**Phosphorus vacancies: calculated maximum shift of a host atom, maximum gap near the Fermi level and outward shift of the neighbours**

Here you find 14 phosphorus vacancies with their maximum shift of a host atom, maximum gap near the Fermi level and outward shift of the neighbours, each calculated with PBEsol in GPAW 26.7.0.

```
crystal	crystal structure	defect	max. shift of a host atom (Å)	max. gap near the Fermi level (eV)	mean outward shift of neighbours (Å)
AsP	–	P vacancy (site 2 of 3), sheet, cell of 35 atoms	1.6	0.5	-0.41
FePS3	–	P vacancy, sheet, cell of 29 atoms	1.0	0.3	-0.39
In2AsP	R3m	P vacancy, cell of 27 atoms	0.8	0.5	-0.24
Si2P2S	Cmc2_1	P vacancy, cell of 29 atoms	0.7	0.5	-0.24
Al2AsP	P3m1	P vacancy, cell of 35 atoms	0.6	0.6	-0.22
Al5As3P2	Cm	P vacancy (site 1 of 2), cell of 29 atoms	0.5	0.7	-0.23
AlInP2	R3m	P vacancy (next to 1 Al and 3 In), cell of 27 atoms	0.5	1.4	-0.23
SiP	–	P vacancy (site 1 of 3), sheet, cell of 35 atoms	0.4	0.6	-0.16
B2PN	P3m1	P vacancy, cell of 35 atoms	0.4	0.5	-0.22
In5As2P3	Cm	P vacancy (site 2 of 3), cell of 29 atoms	0.4	0.5	-0.28
AlGa2P3	P3m1	P vacancy (site 4 of 6), cell of 35 atoms	0.3	0.5	-0.25
AlP	wurtzite	P vacancy, cell of 35 atoms	0.3	1.1	-0.22
Li4PH	C2/c	P vacancy, cell of 23 atoms	0.2	0.5	0.02
BP	zinc blende	P vacancy, cell of 53 atoms	0.1	0.7	0.13
```

Of all entries, the P vacancy in AsP shows the largest maximum shift of a host atom (1.6 Å) and the P vacancy in BP the smallest (0.1 Å). You can see a tendency for the maximum shift of a host atom to be smaller where the outward shift of the neighbours is larger.

The P vacancy in Al2AsP does not fit this tendency: its outward shift of the neighbours is larger than that of the P vacancy in AlGa2P3 (−0.22 Å against −0.25 Å), yet its maximum shift of a host atom is larger, 0.6 Å against 0.3 Å. Averaged over the 5 crystals that contain arsenic, the maximum shift of a host atom comes to 0.8 Å. The other crystals give a mean of 0.4 Å.